Sulfur-doped crystals that contain germanium: calculated distance to the site's neighbours, substitution energy and change in volume per atom

Listed below are 9 sulfur-doped crystals that contain germanium with their distance to the site's neighbours, substitution energy and change in volume per atom, all calculated with PBEsol in GPAW 26.7.0.

```
crystal	crystal structure	defect	mean distance to neighbours (Å)	substitution energy (eV)	change in volume (%)
SiGe5N8	Pm	S-doped, cell of 28 atoms	2.23	3.111	5.64
Ge3N4	I-43d	S-doped, cell of 28 atoms	2.25	2.512	5.19
Si2GeN4	Imma	S-doped, cell of 28 atoms	2.22	3.451	4.97
Si4Ge3C	Amm2	S-doped, cell of 32 atoms	2.67	-2.897	3.35
ZnGeP2	P-4m2	S-doped, cell of 32 atoms	2.41	-0.060	0.83
SiGe	P3m1	S-doped, cell of 24 atoms	2.48	0.743	-0.35
Sc2Ge3Te3Se3	C2/m	S-doped, cell of 33 atoms	2.78	-0.069	-0.69
Ge2SnTe2Se	P3m1	S-doped, cell of 24 atoms	2.87	-0.004	-0.76
Sr3Ge2As4	P2_1/c	S-doped, cell of 36 atoms	2.47	-0.980	-0.77
```

Among all entries, S-doped SiGe5N8 shows the largest change in volume per atom (5.64 %) and S-doped Sr3Ge2As4 the smallest (−0.77 %). Distance to the site's neighbours and change in volume per atom tend to move in opposite directions here: where the distance to the site's neighbours is larger, the change in volume per atom is usually smaller. For S-doped Si4Ge3C (distance to the site's neighbours 2.67 Å, change in volume per atom 3.35 %) and S-doped Sr3Ge2As4 (distance to the site's neighbours 2.47 Å, change in volume per atom −0.77 %), the tendency fails: the larger distance to the site's neighbours belongs to S-doped Si4Ge3C, yet its change in volume per atom is larger. Of the entries, 3 contain nitrogen. Their mean change in volume per atom is 5.27 %, against 0.27 % for the remainder. All defects are neutral. Their energies refer to atoms exchanged with the pure elements.